Table of density and minimum direct gap for crystals of three elements

What follows is a table of density and minimum direct gap for 11 crystals of three elements, computed with the unnamed plane-wave code at the r2SCAN level. The mean atomic mass in the table is not a result of the calculations but follows directly from the chemical formula.

| crystal | density (g/cm³) | mean atomic mass (u) | minimum direct gap (eV) |
|---|---|---|---|
| Al2InSb3 (Imm2) | 4.736 | 89 | 1.3 |
| Ag2ClF (P4/mmm) | 6.206 | 68 | 2.8 |
| Al5GaN6 (P31m) | 3.781 | 24 | 4.4 |
| AlAgTe2 (I-42d) | 5.270 | 98 | 1.7 |
| Sc5GaN6 (P-3m1) | 4.746 | 32 | 1.6 |
| Al2CO (P-6m2) | 3.263 | 20 | 2.5 |
| CdSeO4 (Cmcm) | 4.935 | 43 | 3.0 |
| Al7GaP8 (Pm) | 2.560 | 32 | 2.2 |
| HfNF (half-Heusler) | 10.330 | 70 | 4.6 |
| SnPb3Te4 (Cmmm) | 7.577 | 156 | 0.6 |
| Na2Si2O5 (P4/mmm) | 3.516 | 20 | 3.2 |

The density ranges from 2.560 g/cm³ for Al7GaP8 up to 10.330 g/cm³ for HfNF. Looking at the mean atomic mass and the density side by side, the two tend to increase together: a higher mean atomic mass mostly comes with a higher density. One departure from this trend is Al2InSb3: its mean atomic mass of 89 u is higher than that of Ag2ClF (68 u), yet its density, 4.736 g/cm³, is lower than the 6.206 g/cm³ of Ag2ClF. Density is the mean atomic mass divided by the volume per atom, so Al2InSb3 can be less dense than Ag2ClF while having heavier atoms, provided those atoms take up enough room. This is the case here, with a volume per atom of 31.21 Å³ for Al2InSb3 against 18.07 Å³ for Ag2ClF. In addition, the data set shows AlAgTe2 with a higher mean atomic mass than HfNF (98 u and 70 u, respectively), and AlAgTe2 still ends up with a lower density, 5.270 g/cm³ as opposed to 10.330 g/cm³. Even with heavier atoms, AlAgTe2 ends up less dense than HfNF, because its volume per atom of 30.73 Å³ exceeds the 11.33 Å³ of HfNF by enough to compensate. Since density is simply mean atomic mass over volume per atom, nothing else is needed to explain this.